For 12 crystals of space group I4/mcm, the elastic constant C13 and Poisson's ratio were calculated at the PBEsol level in VASP. The results are tabulated below.

```json
[
  {"crystal": "NaHF2", "C13 (GPa)": 12, "Poisson's ratio": 0.273},
  {"crystal": "Ir3Ge", "C13 (GPa)": 230, "Poisson's ratio": 0.325},
  {"crystal": "In2Rh", "C13 (GPa)": 56, "Poisson's ratio": 0.306},
  {"crystal": "K3CdH5", "C13 (GPa)": 12, "Poisson's ratio": 0.214},
  {"crystal": "KInTe2", "C13 (GPa)": 8, "Poisson's ratio": 0.247},
  {"crystal": "BaZrO3", "C13 (GPa)": 95, "Poisson's ratio": 0.286},
  {"crystal": "KHF2", "C13 (GPa)": 15, "Poisson's ratio": 0.282},
  {"crystal": "KInSe2", "C13 (GPa)": 9, "Poisson's ratio": 0.254},
  {"crystal": "WAs2", "C13 (GPa)": 137, "Poisson's ratio": 0.298},
  {"crystal": "Hf2Si", "C13 (GPa)": 85, "Poisson's ratio": 0.216},
  {"crystal": "Ta2Ni", "C13 (GPa)": 151, "Poisson's ratio": 0.333},
  {"crystal": "Al5Co", "C13 (GPa)": 72, "Poisson's ratio": 0.293}
]
```

A higher Poisson's ratio mostly went together with a higher elastic constant C13. The trend did not hold for NaHF2 compared with Hf2Si. Although NaHF2 had the higher Poisson's ratio (0.273 versus 0.216), its elastic constant C13 (12 GPa) was lower than that of Hf2Si (85 GPa). Another departure from the tendency was recorded for In2Rh against BaZrO3. Although In2Rh had the higher Poisson's ratio of the two (0.306 versus 0.286), its elastic constant C13 was lower than that of BaZrO3 (56 GPa versus 95 GPa).